## Mean nearest-neighbour distance and ionisation energy of films with (100) faces

This table covers 6 films with (100) faces. For each crystal it gives the mean nearest-neighbour distance and ionisation energy. The values come from calculations with PBEsol, run in VASP.

```
crystal	crystal structure	film	mean nearest-neighbour distance (Å)	ionisation energy (eV)
LiSbTe2(100)	P-42_1m	11.0 Å	2.910	4.944
Bi2Se2O(100)	P4/nmm	8.1 Å	2.469	5.257
Al4InAs2P3(100)	Imm2	6.0 Å	2.397	5.306
Al3In2AsP4(100)	Imm2	8.0 Å	2.392	5.548
HfTiO4(100)	I-4m2	7.8 Å	1.898	6.875
TaAlO4(100)	C2/m	17.4 Å	1.865	7.620
```

LiSbTe2(100) has the largest mean nearest-neighbour distance in the table, at 2.910 Å. TaAlO4(100) has the smallest, at 1.865 Å. Sorted by mean nearest-neighbour distance, the crystals stand in exactly the reverse order of their ionisation energy. There is no exception.